MACE-MPA-0 calculations in MACE gave the formation energy, elastic constant C33 and shear modulus listed here for 13 crystals of space group R-3c.

```
crystal	formation energy (eV/atom)	C33 (GPa)	shear modulus (GPa)
ZnCS3	0.018	71.52	17
In2O3	-1.724	197.53	62
In2S3	-0.524	109.61	22
AlInO3	-2.352	262.38	50
ZrHgS3	-0.816	85.21	25
HfZnO3	-2.801	219.69	87
Rh2O3	-0.810	240.53	83
Sc2O3	-3.668	234.06	83
LuScO3	-3.553	142.85	57
Al5Co	-0.112	147.00	30
MgOsO3	-1.602	146.51	49
NbCuO3	-1.946	226.82	59
AlInS3	-0.667	106.20	24
```

The highest shear modulus belongs to HfZnO3 (87 GPa), the lowest to ZnCS3 (17 GPa). Broadly, elastic constant C33 and shear modulus rise together, so a higher elastic constant C33 usually means a higher shear modulus. Compare AlInO3 and HfZnO3: the elastic constant C33 is 262.38 GPa against 219.69 GPa, so higher for AlInO3, but the shear modulus of AlInO3, 50 GPa, is lower than the 87 GPa of HfZnO3. The 8 crystals that contain oxygen have a mean shear modulus of 66 GPa, the others one of 24 GPa.